Comparison of bulk modulus, Debye temperature, volume per atom and Poisson's ratio across crystals that contain niobium

Calculations with PET-OMAD-S in UPET were carried out for 10 crystals that contain niobium, and the resulting bulk modulus, Debye temperature, volume per atom and Poisson's ratio are tabulated below.

```json
[
  {"crystal": "NbSb2", "structure": "C2/m", "bulk modulus (GPa)": 100.38, "elastic Debye temperature (K)": 327.6, "volume per atom (Å³)": 22.18, "Poisson's ratio": 0.232},
  {"crystal": "TaNbSb2", "structure": "Pc", "bulk modulus (GPa)": 140.35, "elastic Debye temperature (K)": 304.0, "volume per atom (Å³)": 20.73, "Poisson's ratio": 0.298},
  {"crystal": "TaNb3BiAsP2", "structure": "Pmm2", "bulk modulus (GPa)": 159.08, "elastic Debye temperature (K)": 330.6, "volume per atom (Å³)": 17.71, "Poisson's ratio": 0.325},
  {"crystal": "TaNbMo2As8", "structure": "Cm", "bulk modulus (GPa)": 136.96, "elastic Debye temperature (K)": 391.3, "volume per atom (Å³)": 17.14, "Poisson's ratio": 0.256},
  {"crystal": "NbVSi", "structure": "P3m1", "bulk modulus (GPa)": 152.53, "elastic Debye temperature (K)": 313.6, "volume per atom (Å³)": 15.57, "Poisson's ratio": 0.399},
  {"crystal": "NbAlRu2", "structure": "Heusler", "bulk modulus (GPa)": 229.80, "elastic Debye temperature (K)": 500.8, "volume per atom (Å³)": 14.35, "Poisson's ratio": 0.269},
  {"crystal": "NbSi3Ge2C2", "structure": "Cm", "bulk modulus (GPa)": 134.85, "elastic Debye temperature (K)": 526.9, "volume per atom (Å³)": 14.25, "Poisson's ratio": 0.265},
  {"crystal": "NbWMoSi6", "structure": "Fmm2", "bulk modulus (GPa)": 190.94, "elastic Debye temperature (K)": 611.5, "volume per atom (Å³)": 13.68, "Poisson's ratio": 0.198},
  {"crystal": "ZrNb3CN3", "structure": "Amm2", "bulk modulus (GPa)": 265.55, "elastic Debye temperature (K)": 631.0, "volume per atom (Å³)": 11.01, "Poisson's ratio": 0.271},
  {"crystal": "Nb4C3N", "structure": "Pm-3m", "bulk modulus (GPa)": 271.58, "elastic Debye temperature (K)": 624.2, "volume per atom (Å³)": 10.89, "Poisson's ratio": 0.280}
]
```

As a rule, though not without exceptions, the volume per atom is smaller for those crystals whose Debye temperature is higher. The trend does not hold for TaNb3BiAsP2 and NbVSi: although TaNb3BiAsP2 has the higher Debye temperature of the two (330.6 K against 313.6 K), its volume per atom of 17.71 Å³ is larger than the 15.57 Å³ of NbVSi.

The volume per atom ranges from 10.89 Å³ for Nb4C3N to 22.18 Å³ for NbSb2. The 3 crystals that contain carbon have a mean volume per atom of 12.05 Å³, whereas the mean for the others is 17.34 Å³.